Listed below are 9 single layers together with their in-plane Young's modulus and mean nearest-neighbour distance. These quantities were computed with MACE-MPA-0+D3(BJ), and the calculations were run in MACE.

```
crystal  in-plane Young's modulus (N/m)  mean nearest-neighbour distance (Å)
MgCl2                             40.07                               2.5165
CdCl2                             22.39                               2.6753
MnCl2                             24.71                               2.5523
GaTe                              53.10                               2.5594
WTe2                             102.42                               2.7266
WMoTe4                            71.02                               2.7120
WSe2                             120.36                               2.5428
SnS2                              67.75                               2.5853
WS2                              153.71                               2.4113
```

The highest in-plane Young's modulus in the table belongs to WS2, with 153.71 N/m. The lowest in-plane Young's modulus is that of CdCl2, with 22.39 N/m. The values given here reveal no systematic dependence of the mean nearest-neighbour distance on the in-plane Young's modulus. On average, the in-plane Young's modulus is 111.88 N/m for the 4 crystals that contain tungsten and 41.60 N/m for the others.